Table entries give the distance to the site's neighbours, change in volume per atom and maximum atomic spin moment for 8 point defects in crystals that contain tin. These values come from PBEsol calculations carried out in VASP.

| crystal | crystal structure | defect | mean distance to neighbours (Å) | change in volume (%) | max. spin moment of an atom (μB) |
|---|---|---|---|---|---|
| Mn2Pt2SnSb | R3m | 25% Cr | 2.656 | -0.05 | 3.677 |
| MnCo2Sn | Heusler | Bi-doped, cell of 32 atoms | 2.588 | 1.01 | 3.188 |
| SnO2 | rutile | P-doped, +2% biaxial strain in the (001) plane, cell of 24 atoms | 2.392 | 2.95 | 0.330 |
| ZnCdCu4Sn2S8 | P-42m | V-doped, cell of 32 atoms | 2.245 | -2.13 | 1.071 |
| SnSiO4 | C222_1 | 12.5% P | 2.238 | 10.36 | 0.367 |
| Cu2ZnSnS4 | I-4 | Co-doped, cell of 32 atoms | 2.205 | -0.14 | 1.629 |
| Si2SnN4 | Pm | Sb-doped, cell of 28 atoms | 2.038 | 1.51 | 0.287 |
| MgSnO3 | R32 | 12.5% Ga | 2.037 | -1.22 | 0.128 |

The table shows a tendency for the maximum atomic spin moment to grow as the distance to the site's neighbours grows. The tendency does not hold for P-doped SnO2 and Co-doped Cu2ZnSnS4: P-doped SnO2 has the larger distance to the site's neighbours, 2.392 Å against 2.205 Å, but a smaller maximum atomic spin moment, 0.330 μB against 1.629 μB. The distance to the site's neighbours ranges from 2.037 Å for MgSnO3 with 12.5% Ga to 2.656 Å for Mn2Pt2SnSb with 25% Cr.